We calculate the elastic constant C13, band gap and bulk modulus of 9 crystals that contain aluminium with AM05, running SIESTA, and collect the results in this table. The mean atomic mass does not come from the calculations. It follows directly from the formula. As a rule, AM05 underestimates band gaps compared with measurements.

| crystal | structure | mean atomic mass (u) | C13 (GPa) | band gap (eV) | bulk modulus (GPa) |
|---|---|---|---|---|---|
| AlNi | R-3m | 43 | 90.12 | 0.0 | 159.19 |
| ZnAl4Cu | I422 | 39 | 52.49 | 0.0 | 101.22 |
| GaAlSb2 | R3m | 85 | 25.62 | 0.4 | 51.91 |
| YAlN2 | P4/mmm | 36 | 99.03 | 0.4 | 181.90 |
| YAlN2 | R-3m | 36 | 96.19 | 0.6 | 195.06 |
| ScAlN2 | P4/mmm | 25 | 130.00 | 0.6 | 223.11 |
| Al2SbP | P-4m2 | 52 | 47.95 | 0.6 | 65.26 |
| ScAlN2 | R-3m | 25 | 91.82 | 0.7 | 227.39 |
| GaAlAs2 | P-4m2 | 62 | 50.22 | 1.1 | 69.81 |

At 130.00 GPa, the elastic constant C13 of ScAlN2 (P4/mmm) is the highest in the table. GaAlSb2 sits at the other end with 25.62 GPa. Crystals with a higher elastic constant C13 mostly have a lower mean atomic mass. The tendency does not hold for YAlN2 (P4/mmm) and ScAlN2 (R-3m). Although YAlN2 (P4/mmm) has a higher elastic constant C13 (99.03 GPa, against 91.82 GPa for ScAlN2 (R-3m)), its mean atomic mass of 36 u is higher than the 25 u of ScAlN2 (R-3m). The mean elastic constant C13 is 104.26 GPa among the 4 crystals that contain nitrogen and 53.28 GPa among the others.